The following table gives gap between filled and empty levels and substitution energy for 9 aluminium-doped crystals, as calculated by the unnamed code at the r2SCAN+rVV10 level.

| crystal | crystal structure | defect | gap between filled and empty levels (eV) | substitution energy (eV) |
|---|---|---|---|---|
| BN | zinc blende | Al-doped, cell of 54 atoms | 4.8 | 2.441 |
| YGa2N3 | P3m1 | Al-doped, cell of 24 atoms | 1.8 | -1.722 |
| MnNiHO3 | Cmc2_1 | Al-doped, cell of 24 atoms | 1.6 | -2.649 |
| InSe | P-6m2 | Al-doped, cell of 32 atoms | 0.9 | -0.336 |
| Li2GeO3 | Cmc2_1 | Al-doped, cell of 36 atoms | 0.6 | -0.893 |
| Mo2TeSeS2 | P3m1 | Al-doped, cell of 36 atoms | 0.0 | 2.336 |
| SnSb2Te2Se2 | R3m | Al-doped, cell of 28 atoms | 0.0 | -0.090 |
| Pt2Bi2O7 | Fd-3m | Al-doped, cell of 44 atoms | 0.0 | -6.035 |
| MgZnGeSnO6 | R3 | Al-doped, cell of 40 atoms | 0.0 | -1.501 |

There is no evident relation between substitution energy and gap between filled and empty levels among these crystals. Neutral defects only. Atoms added or removed are exchanged with the pure elements.